For 9 crystals that contain aluminium, the minimum direct gaps were calculated with HSE06@PBE, using GPAW. The results are given in the following table. Before these calculations, the structures were relaxed with PBE, which is not the method used here. The mean atomic mass requires no calculation of the kind described here. It is fixed by the formula.

| crystal | structure | minimum direct gap (eV) | mean atomic mass (u) |
|---|---|---|---|
| GaAlSb2 | R3m | 0.6 | 85.06 |
| Al2GaIn3N6 | P3m1 | 1.3 | 46.02 |
| AlGa3In2N6 | Cm | 2.1 | 45.82 |
| HfAl2GeO6 | P4/mmm | 3.8 | 40.11 |
| YAlGa2N4 | Pm | 2.8 | 38.92 |
| Al3GaS6 | R3 | 3.0 | 34.30 |
| Al2SiGeO7 | Cm | 5.3 | 24.24 |
| AlN | WC type | 2.8 | 20.49 |
| Al2O3 | R-3 | 7.5 | 20.39 |

The largest minimum direct gap in the table is that of Al2O3, at 7.5 eV, and the smallest is that of GaAlSb2, at 0.6 eV. As a tendency, the crystals whose mean atomic mass is higher show a smaller minimum direct gap. Compared with AlN, HfAl2GeO6 has a higher mean atomic mass, 40.11 u against 20.49 u. Its minimum direct gap, however, is larger: 3.8 eV against 2.8 eV. The mean atomic mass of AlN is 20.49 u and that of Al2O3 is 20.39 u, almost equal. Their minimum direct gap, however, differs clearly: 2.8 eV against 7.5 eV. The 3 crystals that contain oxygen have a mean minimum direct gap of 5.5 eV. The others have a mean of 2.1 eV.